The maximum gap near the Fermi level and maximum shift of a host atom of 9 point defects in crystals that contain cadmium have been calculated with r2SCAN, using VASP. The results are collected in the following table.

| crystal | crystal structure | defect | max. gap near the Fermi level (eV) | max. shift of a host atom (Å) |
|---|---|---|---|---|
| MgZn2Cd3O6 | P3m1 | Zn-on-Cd antisite (site 3 of 3), cell of 48 atoms | 0.50 | 0.283 |
| ZnCd2HgTe4 | P3m1 | Cd-on-Zn antisite, cell of 32 atoms | 0.65 | 0.144 |
| Cd3Se2S | I-4m2 | Cd interstitial, cell of 31 atoms | 0.82 | 0.257 |
| CdTe | wurtzite | H interstitial, cell of 37 atoms | 1.11 | 0.569 |
| ZnCdTe2 | P3m1 | Te vacancy (next to 3 Cd and 1 Zn), cell of 35 atoms | 1.38 | 0.761 |
| Cd6Se5S | Cm | Se vacancy (site 5 of 5), cell of 23 atoms | 1.45 | 0.931 |
| MgCd4Te2Se3 | Cm | Te vacancy (next to 4 Cd), cell of 29 atoms | 1.61 | 0.804 |
| CdSe | wurtzite | Se vacancy, cell of 35 atoms | 1.65 | 0.936 |
| Cd2WMoO8 | P2 | O vacancy (site 1 of 4), cell of 23 atoms | 1.67 | 0.759 |

Of all entries, the Se vacancy in CdSe has the largest maximum shift of a host atom, at 0.936 Å, while the Cd-on-Zn antisite in ZnCd2HgTe4 has the smallest, at 0.144 Å. Where the maximum gap near the Fermi level is larger, the maximum shift of a host atom is mostly larger too.

One exception is given by the O vacancy in Cd2WMoO8, whose maximum gap near the Fermi level (1.67 eV) is larger than that of the Se vacancy in Cd6Se5S (1.45 eV) while its maximum shift of a host atom (0.759 Å) is smaller than that of the Se vacancy in Cd6Se5S (0.931 Å). A mean maximum shift of a host atom of 0.396 Å is found for the 3 crystals that contain zinc, compared with 0.709 Å for the rest.